Crystals that contain oxygen: calculated minimum direct gap and effective hole mass

For 8 crystals that contain oxygen, the table reports minimum direct gap and effective hole mass as obtained from calculations with PBE+U. These calculations were carried out in SIESTA 5.4.2. The crystal structures were relaxed beforehand with PBE. The mean atomic mass is included for reference. It is obtained from the formula rather than computed.

\begin{tabular}{lrrr}
\hline
crystal & mean atomic mass (u) & minimum direct gap (eV) & hole mass (mₑ) \\
\hline
Li2NbVO6 (R-3) & 25 & 1.66 & 2.043 \\
TiGeO4 (Pmn2\_1) & 31 & 1.75 & 1.651 \\
TiWO5 (Cc) & 45 & 2.09 & 3.334 \\
Zr2TiSiO8 (Cmm2) & 32 & 2.32 & 2.259 \\
YFeO3 (R-3c) & 39 & 2.43 & 0.987 \\
HfSiN2O (P2\_1) & 50 & 3.62 & 2.646 \\
Sr2CaHf2O7 (I4mm) & 57 & 3.85 & 1.361 \\
Zr2HfSiO8 (I-4) & 43 & 4.09 & 2.181 \\
\hline
\end{tabular}

Zr2HfSiO8 shows the largest minimum direct gap in the table, with 4.09 eV. Li2NbVO6 lies at the other end, with 1.66 eV. In most cases, a higher mean atomic mass goes with a larger minimum direct gap. TiWO5 runs against this tendency when compared with YFeO3. Its mean atomic mass is higher, with 45 u as opposed to 39 u. Its minimum direct gap, however, is smaller, with 2.09 eV as opposed to 2.43 eV. The mean minimum direct gap is 3.85 eV over the 3 crystals that contain hafnium. Over all other crystals it is 2.05 eV.